Density and formation energy in a set of crystals of two elements

Each row is one of 10 crystals of two elements. The density and formation energy come from calculations with PBE. The program was SIESTA.

| crystal | structure | density (g/cm³) | formation energy (eV/atom) |
|---|---|---|---|
| Ni4W | I4/m | 11.8 | -0.12 |
| AgPd3 | Cmmm | 11.2 | -0.02 |
| NiBi | NiAs type | 11.1 | 0.08 |
| Nb3Sn | Cu3Au type | 8.7 | -0.05 |
| InN | WC type | 7.7 | 0.52 |
| AlRh | WC type | 7.5 | -0.77 |
| Cr2N | P-31m | 6.8 | -0.52 |
| AlCu | NiAs type | 4.7 | 0.01 |
| MgTi | CsCl type | 3.2 | 0.26 |
| SrMg2 | Cmcm | 2.4 | -0.06 |

The density ranges from 2.4 g/cm³ for SrMg2 to 11.8 g/cm³ for Ni4W. There is no clear link between density and formation energy in this table.